# Crystals of space group Pm that contain nitrogen: minimum direct gaps

For 11 crystals of space group Pm that contain nitrogen, the table gives minimum direct gaps as calculated with PBEsol in GPAW. These calculations use structures previously relaxed with PBE. The mean atomic mass follows directly from each formula.

| crystal | minimum direct gap (eV) | mean atomic mass (u) |
|---|---|---|
| HfSi5N8 | 2.9 | 30.8 |
| ScIn2BN4 | 0.9 | 42.7 |
| GaAl3N4 | 3.4 | 25.8 |
| Si2PbN4 | 0.8 | 45.6 |
| ScAl2InN4 | 2.1 | 33.7 |
| Si3Ge3N8 | 3.1 | 29.6 |
| ZrSi5N8 | 2.6 | 24.6 |
| Hf3Si3N8 | 2.2 | 52.3 |
| HfSi2Ge3N8 | 2.3 | 40.3 |
| Al3BN4 | 4.1 | 18.5 |
| Hf2GeN4 | 1.5 | 69.4 |

The minimum direct gap ranges from 0.8 eV for Si2PbN4 to 4.1 eV for Al3BN4. As a rule, where the minimum direct gap is larger, the mean atomic mass is lower. One exception is Si3Ge3N8. Its minimum direct gap is larger than that of ZrSi5N8, 3.1 eV against 2.6 eV, but its mean atomic mass is higher, 29.6 u against 24.6 u. Hf3Si3N8 is a further exception: its minimum direct gap is larger than that of ScIn2BN4 (2.2 eV against 0.9 eV), yet its mean atomic mass is higher (52.3 u against 42.7 u). The mean minimum direct gap is 3.2 eV among the 3 crystals that contain aluminium and 2.0 eV among the rest.

Not all of these crystals need be makeable, and calculations of this kind cannot tell. Some exist only on paper.